### Point defects in crystals that contain sulfur, density of states near the Fermi level and distance to the site's neighbours from calculation

Table contents: density of states near the Fermi level and distance to the site's neighbours of 9 point defects in crystals that contain sulfur, from PBEsol calculations performed with the unnamed code.

| crystal | crystal structure | defect | DOS within 0.4 eV of the Fermi level (states/eV per atom) | mean distance to neighbours (Å) |
|---|---|---|---|---|
| Cu3SbS4 | I-42m | 6.25% N | 0.4 | 1.97 |
| NbWS4 | – | V-doped, sheet, cell of 36 atoms | 0.4 | 2.35 |
| NbS2 | – | Cl-doped, sheet, cell of 36 atoms | 0.4 | 2.66 |
| TaWMoS6 | – | P-doped, sheet, cell of 45 atoms | 0.3 | 2.44 |
| Cu2PS4 | I-42m | Sb-doped, cell of 56 atoms | 0.6 | 2.38 |
| VTl2CS | P-6m2 | P-doped, cell of 35 atoms | 0.5 | 2.36 |
| CoS2 | Pa-3 | 12.5% Se | 0.6 | 2.32 |
| Cu2GeS3 | Imm2 | P-doped, cell of 30 atoms | 0.2 | 2.22 |
| VS2 | – | Bi-doped, sheet, cell of 36 atoms | 0.6 | 2.60 |

Within this table, density of states near the Fermi level does not follow distance to the site's neighbours in any evident way. The 3 crystals that contain copper have a mean distance to the site's neighbours of 2.19 Å, against 2.46 Å for the remainder. Cl-doped NbS2 has the largest distance to the site's neighbours in the table (2.66 Å), and Cu3SbS4 with 6.25% N has the smallest distance to the site's neighbours (1.97 Å).